For 12 crystals of space group P2/m, we calculated Poisson's ratio and Debye temperature with PET-OMat-S, using UPET. The results are given in the following table. Note on the table: the mean atomic mass follows from the formula and is not an output of the calculations.

| crystal | Poisson's ratio | mean atomic mass (u) | elastic Debye temperature (K) |
|---|---|---|---|
| Ca3Mg3N4 | 0.2658 | 25 | 524.0 |
| LiV2AgO4 | 0.4046 | 35 | 334.0 |
| HfV7N8 | 0.2920 | 40 | 669.9 |
| Al2CoNi | 0.3151 | 43 | 496.0 |
| Al8CoNi4Rh | 0.2377 | 44 | 558.3 |
| ZrHf2TiN4 | 0.2620 | 69 | 544.9 |
| NbMoAs4 | 0.2305 | 81 | 403.0 |
| CoNiPd2 | 0.3049 | 83 | 376.3 |
| Fe2CoPt | 0.3073 | 91 | 345.4 |
| CoNi2AuSn4 | 0.3404 | 106 | 248.3 |
| FeRuSb4 | 0.2364 | 107 | 332.3 |
| LaAlAu3Ge | 0.3474 | 138 | 200.7 |

At the upper end of the Debye temperature column stands HfV7N8 with 669.9 K. At the lower end stands LaAlAu3Ge with 200.7 K. There is a general tendency for the mean atomic mass to be lower in crystals whose Debye temperature is higher. An exception is found in ZrHf2TiN4 and LiV2AgO4. The Debye temperature is 544.9 K for ZrHf2TiN4 and 334.0 K for LiV2AgO4, so ZrHf2TiN4 has the higher Debye temperature, while its mean atomic mass, 69 u, is higher than that of LiV2AgO4, 35 u. A further exception appears for HfV7N8 and Ca3Mg3N4. Here HfV7N8 has a higher Debye temperature, 669.9 K compared with 524.0 K, but a mean atomic mass that is higher, 40 u compared with 25 u. Crystals that contain nitrogen, of which there are 3, show a mean Debye temperature of 579.6 K, while the other crystals average 366.0 K.